Calculated surface energy, mean nearest-neighbour distance and work function of films that contain tantalum

Listed below are 14 films that contain tantalum together with their surface energy, mean nearest-neighbour distance and work function. All values were calculated with PBEsol using VASP.

\begin{tabular}{lrrrrr}
\hline
crystal & crystal structure & film & surface energy (J/m²) & mean nearest-neighbour distance (Å) & work function (eV) \\
\hline
Ta2AlC(11-20) & R-3m & 9.2 Å & 2.77 & 2.30 & 3.868 \\
TaAs2(100) & C2/m & 12.2 Å & 1.73 & 2.60 & 4.793 \\
HfTaN2(11-20) & P-6m2 & 9.0 Å & 2.72 & 2.13 & 4.159 \\
TaFeSb(110) & half-Heusler & 4.2 Å & 2.20 & 2.37 & 4.275 \\
TaW(100) & Cmmm & 6.4 Å & 3.89 & 2.64 & 4.134 \\
TaNbP2(010) & Imm2 & 6.6 Å & 2.94 & 2.44 & 4.801 \\
TaSi2C3(11-20) & P3m1 & 4.7 Å & 2.37 & 1.86 & 4.619 \\
TiTa2N3(001) & I4/mmm & 6.5 Å & 1.41 & 2.09 & 3.196 \\
TaSi2(0001) & P6\_422 & 10.9 Å & 2.62 & 2.58 & 4.252 \\
TaP4(001) & C2/c & 8.3 Å & 1.19 & 2.24 & 4.958 \\
TaP(110) & I4\_1md & 5.9 Å & 2.61 & 2.45 & 3.933 \\
Ta5Nb(100) & P2/m & 11.4 Å & 2.90 & 2.71 & 4.060 \\
TaW2(001) & Fmmm & 6.8 Å & 3.61 & 2.74 & 4.940 \\
TaAg(001) & P4/nmm & 6.0 Å & 4.29 & 2.81 & 4.786 \\
\hline
\end{tabular}

Of all crystals in the table, TiTa2N3(001) has the smallest work function (3.196 eV) and TaP4(001) the largest (4.958 eV). In this table, mean nearest-neighbour distance and work function do not appear to be related in any clear way. For Ta5Nb(100) and TaW2(001), almost equal values of mean nearest-neighbour distance are found, 2.71 Å and 2.74 Å, while the work function differs clearly: 4.060 eV against 4.940 eV.